### On the net spin moments per atom of crystals that contain bromine

The table lists the net spin moments per atom of 11 crystals that contain bromine, calculated with PBE+D3(BJ) in VASP 6.6.1. Mean atomic masses are given by the formula of each crystal and are not calculated results.

| crystal | structure | net moment per atom (μB) | mean atomic mass (u) |
|---|---|---|---|
| MoBr3 | P6_3/mcm | 0.514 | 83.9 |
| CoRuBr6 | P-31m | 0.125 | 79.9 |
| TiBr3 | R-3 | 0.250 | 71.9 |
| TiBr3 | P-1 | 0.250 | 71.9 |
| CrBr2 | rutile | 1.333 | 70.6 |
| CrBr2 | CdI2 type | 1.333 | 70.6 |
| VBr2 | CdI2 type | 1.000 | 70.2 |
| Ti2IBr2Cl3 | Pm | 0.037 | 61.1 |
| MgCuBr3Cl | Cm | 0.157 | 60.5 |
| Fe2PBr | P4mm | 1.113 | 55.6 |
| VSBrCl | Imm2 | 0.250 | 49.6 |

Knowing the mean atomic mass of a crystal here says little about its net spin moment per atom.